# Data on band gaps for crystals of space group F-43m

Using VASP with r2SCAN, we calculated the band gaps of 10 crystals of space group F-43m, and the results are collected in the table. Relaxation of the structures had been done with PBE ahead of these runs. Unlike the other columns, the mean atomic mass comes directly from the formula, not from calculation.

| crystal | band gap (eV) | mean atomic mass (u) |
|---|---|---|
| RbBH4 | 6.51 | 16.72 |
| CsRbZrCl6 | 4.10 | 58.03 |
| BaCaZrTiO6 | 2.82 | 41.25 |
| GeSnO4 | 2.51 | 42.56 |
| LiAlIr4O8 | 1.39 | 66.49 |
| SrNbCrGeO6 | 1.14 | 40.11 |
| AlCu2Ag | 0.00 | 65.49 |
| Ta4AlTe8 | 0.00 | 136.28 |
| MnAlNiSn | 0.00 | 64.83 |
| MnCoNiPb | 0.00 | 94.94 |

The 4 crystals that contain aluminium have a mean band gap of 0.35 eV, the others one of 2.85 eV. Crystals with a higher mean atomic mass mostly have a smaller band gap, though there are exceptions. CsRbZrCl6 and SrNbCrGeO6 run against this tendency: CsRbZrCl6 has the higher mean atomic mass of the two (58.03 u against 40.11 u), yet its band gap is larger (4.10 eV against 1.14 eV).